Calculated ionisation energy, electron affinity and minimum direct gap: films that contain antimony

18 films that contain antimony, ionisation energy, electron affinity and minimum direct gap. All values calculated with HSE06 in VASP 6.6.1. The calculations use structures relaxed earlier with PBEsol.

| crystal | crystal structure | film | ionisation energy (eV) | electron affinity (eV) | minimum direct gap (eV) |
|---|---|---|---|---|---|
| LuNiSb(110) | half-Heusler | 4.4 Å | 3.6 | 3.0 | 0.625 |
| Mg5Si5Sb2As8(11-20) | – | 10 Å, Sb at the surface | 5.0 | 4.2 | 0.833 |
| Ga2InSb2P(010) | Imm2 | 4.3 Å | 4.9 | 3.9 | 0.919 |
| AlGaInSb3(11-20) | P3m1 | 6.6 Å | 5.1 | 4.5 | 0.943 |
| CaAgSb(010) | Pnma | 4.6 Å | 4.1 | 3.1 | 1.003 |
| InSb(10-10) | wurtzite | 15.9 Å | 4.9 | 3.8 | 1.032 |
| Na3Sb(0001) | P6_3/mmc | 18.9 Å | 3.2 | 2.1 | 1.116 |
| GaInSbAs(11-20) | R3m | 10.8 Å | 5.1 | 3.8 | 1.248 |
| In3SbP2(100) | I-4m2 | 10.8 Å | 5.1 | 3.8 | 1.278 |
| Ga5Sb3AsP(100) | – | 8 Å, P at the surface | 5.2 | 3.7 | 1.417 |
| LiSbTe2(11-20) | R-3m | 8.5 Å | 5.0 | 3.9 | 1.418 |
| AlGa2Sb2As(010) | Imm2 | 8.5 Å | 5.1 | 3.8 | 1.511 |
| AlGaSbP(11-20) | P3m1 | 8.2 Å | 5.4 | 3.6 | 1.933 |
| GaInSbP(11-20) | P3m1 | 8.4 Å | 5.3 | 3.6 | 1.938 |
| Al5Sb3As2(100) | I-4m2 | 4.2 Å | 5.5 | 3.6 | 1.979 |
| Al2GaSbAs2(11-20) | P3m1 | 4.1 Å | 5.8 | 3.4 | 2.453 |
| Al2SbP(11-20) | R3m | 4.1 Å | 6.0 | 3.5 | 2.610 |
| KSbO2(001) | C2/c | 11.5 Å | 5.2 | 2.3 | 2.864 |

As a tendency, minimum direct gap is larger in crystals whose ionisation energy is higher. Against the tendency: ionisation energy 5.0 eV for Mg5Si5Sb2As8(11-20) and 3.2 eV for Na3Sb(0001), minimum direct gap 0.833 eV and 1.116 eV. The minimum direct gap of Mg5Si5Sb2As8(11-20) is thus smaller despite its higher ionisation energy. Of the crystals listed, KSbO2(001) has the largest minimum direct gap and LuNiSb(110) the smallest.